The degree of spin polarisation near the Fermi level, formation energy and maximum atomic spin moment reported here for 6 crystals of space group Cmmm are calculated values. I obtained them with PBE, as implemented in Quantum ESPRESSO 7.5, and list them in the table.

```
crystal,degree of spin polarisation (%),formation energy (eV/atom),max. spin moment of an atom (μB)
NiRu,11.77,0.362,0.13
CoNi2Ru,41.00,0.120,1.95
MnPtO4,42.59,-1.053,2.50
TaCrS2O2,56.23,-1.453,2.31
Ni3Pd,69.94,0.152,0.73
Fe3Co2Pt,70.96,-0.058,2.89
```

The calculated formation energy is lowest for TaCrS2O2, with −1.453 eV/atom, and highest for NiRu, with 0.362 eV/atom. I observe a general tendency for the maximum atomic spin moment to be smaller in crystals whose formation energy is higher, with some exceptions. This does not hold for Fe3Co2Pt and TaCrS2O2. Although Fe3Co2Pt has the higher formation energy (−0.058 eV/atom against −1.453 eV/atom), its maximum atomic spin moment (2.89 μB) is larger than that of TaCrS2O2 (2.31 μB).